The volume per atom and density of crystals of three elements

The volume per atom and density of 6 crystals of three elements are listed below. They were computed with VASP, using r2SCAN. The mean atomic mass is not a result of the calculations. It follows from the formula.

| crystal | structure | mean atomic mass (u) | volume per atom (Å³) | density (g/cm³) |
|---|---|---|---|---|
| In2BiP | P-4m2 | 117.4 | 31.642 | 6.2 |
| Mo2AsN | Pmm2 | 70.2 | 13.185 | 8.8 |
| Ga3AsP2 | P3m1 | 57.7 | 21.044 | 4.6 |
| TiNb5N6 | R32 | 49.7 | 10.471 | 7.9 |
| GaAlN2 | Cm | 31.2 | 10.909 | 4.7 |
| Mg3ZnO4 | P3m1 | 25.3 | 11.824 | 3.6 |

As a tendency, the volume per atom is larger in crystals whose mean atomic mass is higher. This does not hold for every pair. The tendency fails for TiNb5N6 and Mg3ZnO4. Of the two, TiNb5N6 has the higher mean atomic mass, with 49.7 u against 25.3 u. But the volume per atom of TiNb5N6 is smaller: 10.471 Å³ against 11.824 Å³.

Of all crystals in the table, In2BiP has the largest volume per atom, at 31.642 Å³. The smallest volume per atom belongs to TiNb5N6, at 10.471 Å³. Among the crystals, 3 contain nitrogen. Their mean volume per atom is 11.522 Å³, against 21.503 Å³ for the rest.